Below are calculated values of formation energy, band gap and mean nearest-neighbour distance for 15 crystals that contain germanium. The calculations used MS2 in GPAW. The mean atomic mass needs no calculation. The formula fixes it.

```
crystal          structure  formation energy (eV/atom)  band gap (eV)  mean nearest-neighbour distance (Å)  mean atomic mass (u)
BaScGeH              P-6m2                       -0.61            0.0                               2.5370                    64
ZrMnIrGe             F-43m                       -0.51            0.8                               2.6736                   103
NbGe2               P6_222                       -0.49            0.0                               2.6583                    79
NbGe2               I4/mmm                       -0.41            0.0                               2.7527                    79
MgGeAsP         I2_12_12_1                       -0.35            1.7                               2.4173                    51
LiAlGe        half-Heusler                       -0.32            0.2                               2.5877                    36
Mg2Ge2SbAs2P            C2                       -0.27            1.2                               2.4482                    62
LiCu2Ge            Heusler                       -0.19            0.0                               2.5163                    52
GeSe             rock salt                       -0.18            0.0                               2.7854                    76
MgGeSbAs        I2_12_12_1                       -0.18            0.7                               2.5495                    73
SiGe3                P-4m2                        0.02            0.7                               2.4207                    61
ZnCu2Ge            Heusler                        0.06            0.0                               2.5745                    66
Cu2AgGe            Heusler                        0.08            0.0                               2.6236                    77
Si6GeSn5              P3m1                        0.17            0.0                               2.4806                    70
Ge3C                 P-4m2                        0.54            0.0                               2.1642                    57
```

Of all entries, GeSe shows the largest mean nearest-neighbour distance (2.7854 Å). The smallest mean nearest-neighbour distance belongs to Ge3C (2.1642 Å). In this table, the mean atomic mass tends to be higher where the mean nearest-neighbour distance is larger. LiAlGe and Mg2Ge2SbAs2P do not fit the tendency. The mean nearest-neighbour distance is 2.5877 Å for LiAlGe and 2.4482 Å for Mg2Ge2SbAs2P. The mean atomic mass is 36 u for LiAlGe and 62 u for Mg2Ge2SbAs2P, so the mean atomic mass of LiAlGe is lower. GeSe too goes against the tendency when set beside NbGe2 (P6_222). It has the larger mean nearest-neighbour distance of the two, 2.7854 Å compared with 2.6583 Å for NbGe2 (P6_222). Its mean atomic mass, 76 u, is lower than the 79 u found for NbGe2 (P6_222). LiAlGe and ZnCu2Ge are close in mean nearest-neighbour distance: 2.5877 Å and 2.5745 Å. In mean atomic mass they are far apart: 36 u and 66 u. Calculations of this kind do not show whether all of these crystals can be made. Some exist only on paper.